### The calculated degree of spin polarisation near the Fermi level, density of states near the Fermi level and net spin moment per atom of a set of crystals that contain molybdenum

Using rVV10 in VASP, we calculated the degree of spin polarisation near the Fermi level, density of states near the Fermi level and net spin moment per atom of 13 crystals that contain molybdenum, and the results are collected in the table below.

| crystal | structure | degree of spin polarisation (%) | DOS within 0.2 eV of the Fermi level (states/eV per atom) | net moment per atom (μB) |
|---|---|---|---|---|
| ZrMoSe4 | P2/m | 0.51 | 0.62 | 0.101 |
| Pt2MoS6 | C2/m | 69.16 | 0.28 | 0.202 |
| HfMoTe2Se2 | P2/m | 8.82 | 0.60 | 0.088 |
| Zr2MoSe6 | C2/m | 24.58 | 0.48 | 0.157 |
| ReMoSe3S | P3m1 | 4.20 | 0.61 | 0.030 |
| WMoBi2Cl2 | P-6m2 | 20.69 | 0.94 | 0.154 |
| WMoSb2Cl2 | P-6m2 | 19.11 | 0.91 | 0.088 |
| MoSn2Se6 | C2/m | 29.59 | 0.50 | 0.091 |
| VMoI6 | P-31m | 67.53 | 0.57 | 0.518 |
| VMoBr6 | P-31m | 72.40 | 0.56 | 0.509 |
| IrMoSe4 | P2/m | 35.65 | 0.70 | 0.231 |
| ReMoSe4 | P-6m2 | 32.11 | 0.67 | 0.104 |
| VMoCl6 | P-31m | 78.68 | 0.59 | 0.454 |

On the whole, crystals with a larger net spin moment per atom also have a higher degree of spin polarisation near the Fermi level, though the rule is not strict. The comparison of ZrMoSe4 with WMoSb2Cl2 goes against the trend. With 0.101 μB to 0.088 μB, ZrMoSe4 has the larger net spin moment per atom, but with 0.51 % to 19.11 %, its degree of spin polarisation near the Fermi level is the lower of the two.

Among the 3 crystals that contain vanadium, the mean net spin moment per atom comes to 0.494 μB, whereas the other crystals average 0.125 μB. For net spin moment per atom, VMoI6 sits at the upper end of the table with 0.518 μB and ReMoSe3S at the lower end with 0.030 μB. Where only one element changes, going down a group of the periodic table, the net spin moment per atom climbs each time (VMoCl6 0.454 μB, VMoBr6 0.509 μB, VMoI6 0.518 μB).